Below you'll find 13 crystals of four elements with their density, elastic constant C33, shear modulus and elastic constant C12. These are calculated values. The method was PET-OMAD-S, run in UPET 0.3.1.

<table>
<tr><th>crystal</th><th>density (g/cm³)</th><th>C33 (GPa)</th><th>shear modulus (GPa)</th><th>C12 (GPa)</th></tr>
<tr><td>Na2InCuP2 (P-4m2)</td><td>4.06</td><td>70.80</td><td>22</td><td>32.86</td></tr>
<tr><td>HgSnTeSe (R3m)</td><td>8.27</td><td>65.47</td><td>13</td><td>43.56</td></tr>
<tr><td>Al2GaP2N (I-4m2)</td><td>3.38</td><td>136.70</td><td>58</td><td>49.08</td></tr>
<tr><td>Mg3ZnHg2S6 (P3m1)</td><td>4.43</td><td>93.75</td><td>17</td><td>50.29</td></tr>
<tr><td>Li2PbSbN (P4/mmm)</td><td>6.66</td><td>107.72</td><td>17</td><td>59.48</td></tr>
<tr><td>LuAl2InAs4 (P4/mmm)</td><td>6.48</td><td>153.45</td><td>27</td><td>72.57</td></tr>
<tr><td>Al3In3P2N4 (P3m1)</td><td>4.69</td><td>214.82</td><td>43</td><td>87.65</td></tr>
<tr><td>TaAlSiC (R3m)</td><td>7.92</td><td>316.30</td><td>84</td><td>117.34</td></tr>
<tr><td>YAl2GaN4 (P-42m)</td><td>4.50</td><td>215.10</td><td>48</td><td>140.58</td></tr>
<tr><td>TiTaAl2Ru4 (R-3m)</td><td>10.20</td><td>364.76</td><td>114</td><td>141.30</td></tr>
<tr><td>HfVWC3 (P3m1)</td><td>12.02</td><td>478.33</td><td>177</td><td>163.35</td></tr>
<tr><td>TaNbWC3 (P3m1)</td><td>12.72</td><td>426.49</td><td>135</td><td>199.74</td></tr>
<tr><td>ZrTa2Nb2N5 (I4/mmm)</td><td>10.96</td><td>571.36</td><td>128</td><td>313.24</td></tr>
</table>

Crystals with a higher elastic constant C12 mostly have a higher density as well. It is a tendency, not a strict rule. Against this, YAl2GaN4 has a higher elastic constant C12 than HgSnTeSe (140.58 GPa against 43.56 GPa). Its density, 4.50 g/cm³, is lower than that of HgSnTeSe, 8.27 g/cm³.